## Table of formation energy and mean nearest-neighbour distance for crystals that contain manganese

The following data cover 14 crystals that contain manganese. For each, the table gives the formation energy and mean nearest-neighbour distance, calculated with PET-OMat-S in UPET.

\begin{tabular}{lrr}
\hline
crystal & formation energy (eV/atom) & mean nearest-neighbour distance (Å) \\
\hline
MnCdTe2 (P4/mmm) & -0.15 & 2.99 \\
MnAg2Sn (Heusler) & 0.15 & 2.90 \\
MnAu4 (I4/m) & -0.11 & 2.86 \\
MnFePd6 (P4/mmm) & -0.19 & 2.74 \\
MnFeNiPt5 (Immm) & -0.27 & 2.73 \\
Mn3Si (Cu3Au type) & -0.31 & 2.55 \\
MnCoSb (I-4m2) & -0.11 & 2.52 \\
MnAlNi6 (P4/mmm) & -0.28 & 2.51 \\
Mn7FeNi8 (Fmmm) & -0.05 & 2.50 \\
Mn3Ge (P6\_3/mmc) & -0.10 & 2.49 \\
MnFe3 (Fm-3m) & 0.05 & 2.44 \\
MnFe3 (Cmmm) & 0.03 & 2.44 \\
MnP4 (P-1) & -0.41 & 2.22 \\
Zr2MnMoB8 (Pmmm) & -0.61 & 2.00 \\
\hline
\end{tabular}

The mean nearest-neighbour distance ranges from 2.00 Å for Zr2MnMoB8 to 2.99 Å for MnCdTe2. For these crystals the formation energy and the mean nearest-neighbour distance appear unrelated, at least in any way that is clear from the table.